The table lists the formation energy, density and volume per atom of 15 crystals that contain antimony, calculated with PBE in VASP 6.6.1. The mean atomic mass is given by the composition and needs no calculation.

| crystal | structure | formation energy (eV/atom) | mean atomic mass (u) | density (g/cm³) | volume per atom (Å³) |
|---|---|---|---|---|---|
| AlGa5Sb3N3 | P3m1 | -0.1019 | 65.2 | 5.48 | 19.8 |
| AlGaIn2Sb3As | Pm | -0.1603 | 95.8 | 5.06 | 31.4 |
| Co2Sb2SO | Pm | -0.3441 | 68.2 | 7.09 | 16.0 |
| FeRuSb2O6 | R3 | -1.0473 | 49.6 | 6.33 | 13.0 |
| CdCuSb | half-Heusler | -0.0125 | 99.2 | 7.59 | 21.7 |
| VGaSb4O10 | Cm | -1.6393 | 48.0 | 5.16 | 15.4 |
| Ga3B2Sb2P3 | R3m | 0.0432 | 56.7 | 4.71 | 20.0 |
| ZnSiSbP | R3m | 0.1150 | 61.5 | 4.29 | 23.8 |
| InNi2Sb | Pmma | -0.1984 | 88.5 | 8.34 | 17.6 |
| Ba3Mg2Ta3Sb10 | Amm2 | -0.0930 | 123.4 | 7.50 | 27.3 |
| Pt4PbBi2Sb | Pmm2 | -0.2963 | 190.9 | 13.78 | 23.0 |
| CrWSb2 | P-3m1 | 0.4407 | 119.8 | 9.49 | 21.0 |
| NiSb | zinc blende | 0.1821 | 90.2 | 6.45 | 23.2 |
| K3Zn2HgSb3 | R32 | -0.3795 | 90.4 | 4.40 | 34.2 |
| BSbN2 | Pmmn | 0.2544 | 40.1 | 5.48 | 12.2 |

The volume per atom ranges from 12.2 Å³ for BSbN2 to 34.2 Å³ for K3Zn2HgSb3. Most crystals with a higher mean atomic mass also show a larger volume per atom. Pt4PbBi2Sb and K3Zn2HgSb3 are one exception to this tendency: Pt4PbBi2Sb has the higher mean atomic mass (190.9 u against 90.4 u), yet its volume per atom is smaller (23.0 Å³ against 34.2 Å³). Although NiSb and K3Zn2HgSb3 are close in mean atomic mass (90.2 u against 90.4 u), their volumes per atom are 23.2 Å³ and 34.2 Å³. Crystals that contain oxygen, 3 in number, have a mean volume per atom of 14.8 Å³, while the rest average 22.9 Å³.